### The shear modulus and transverse speed of sound of crystals that contain iodine from calculation

Table 1 lists the shear modulus and transverse speed of sound of 9 crystals that contain iodine. I calculated all values with r2SCAN in the unnamed plane-wave code.

```
crystal      structure  shear modulus (GPa)  transverse speed of sound (km/s)
FeAsI           Pmn2_1                63.09                               2.9
MgZr2IN3        P4/mmm                56.11                               3.1
LaSc2S4I        P4/mmm                15.98                               2.2
Ba4I2BrClF4       I4mm                15.27                               1.8
Cs2GePbI6        Fm-3m                 9.78                               1.4
K2ICl           P4/mmm                 7.81                               1.7
K4I3Cl           Pm-3m                 7.15                               1.6
KI           rock salt                 6.65                               1.5
Cs2PtI2Cl2        Cmmm                 6.01                               1.2
```

The calculated transverse speed of sound is lowest for Cs2PtI2Cl2, with 1.2 km/s, and highest for MgZr2IN3, with 3.1 km/s. I observe a general tendency for the shear modulus to be higher in crystals whose transverse speed of sound is higher, with some exceptions. I find a departure from this tendency in K4I3Cl and Cs2GePbI6. The transverse speed of sound is 1.6 km/s for K4I3Cl and 1.4 km/s for Cs2GePbI6, so it is higher for K4I3Cl, yet the shear modulus of K4I3Cl, 7.15 GPa, is lower than the 9.78 GPa of Cs2GePbI6. Averaged over the 4 crystals that contain chlorine, the transverse speed of sound is 1.6 km/s. For the other crystals the mean is 2.2 km/s.